# The mean nearest-neighbour distance, density, density of states near the Fermi level and formation energy of crystals that contain ruthenium

Each row of the table is one of 15 crystals that contain ruthenium. The mean nearest-neighbour distance, density, density of states near the Fermi level and formation energy are given for each. The calculations used r2SCAN+SOC and were run in the unnamed plane-wave code.

```
crystal             mean nearest-neighbour distance (Å)  density (g/cm³)  DOS within 0.2 eV of the Fermi level (states/eV per atom)  formation energy (eV/atom)
RuB2 (P6_3/mmc)                                    1.96              7.7                                                      0.339                      −0.294
Ta2NbRuN4 (Pmm2)                                   2.13             11.9                                                      0.409                      −0.795
V5Ru (Cmmm)                                        2.55              7.5                                                      0.961                      −0.246
V7Ru (Im-3m)                                       2.58              7.2                                                      1.361                      −0.185
TiCuRuW (P4mm)                                     2.59             11.5                                                      0.406                      −0.102
TiAl2Ru3 (P4/mmm)                                  2.60              8.2                                                      0.628                      −0.789
AlRu5 (P-62m)                                      2.66             10.8                                                      1.213                      −0.055
PtRu2W (Heusler)                                   2.67             16.4                                                      1.007                       0.202
Ti3Ru2W (P4/mmm)                                   2.67              9.8                                                      0.558                      −0.537
AgRu2W (Heusler)                                   2.68             13.8                                                      0.915                       0.361
ScZn2Ru (Heusler)                                  2.70              7.6                                                      0.967                      −0.279
ScGa2Ru (Heusler)                                  2.71              7.8                                                      0.400                      −0.568
TaRu3 (Cu3Au type)                                 2.74             13.8                                                      1.055                      −0.204
NbAl2Ru (I-4m2)                                    2.76              6.8                                                      0.479                      −0.413
Nb3Ru (Fm-3m)                                      2.79              9.5                                                      0.569                      −0.238
```

Now compare density of states near the Fermi level and mean nearest-neighbour distance. In this table there is no clear relation between them. Start with the extremes. Nb3Ru has the largest mean nearest-neighbour distance in the table, at 2.79 Å. RuB2 has the smallest, at 1.96 Å. The density of states near the Fermi level of Ta2NbRuN4 is 0.409 states/eV per atom. That of TiCuRuW is 0.406 states/eV per atom, almost the same. The mean nearest-neighbour distance values are 2.13 Å and 2.59 Å. These differ clearly.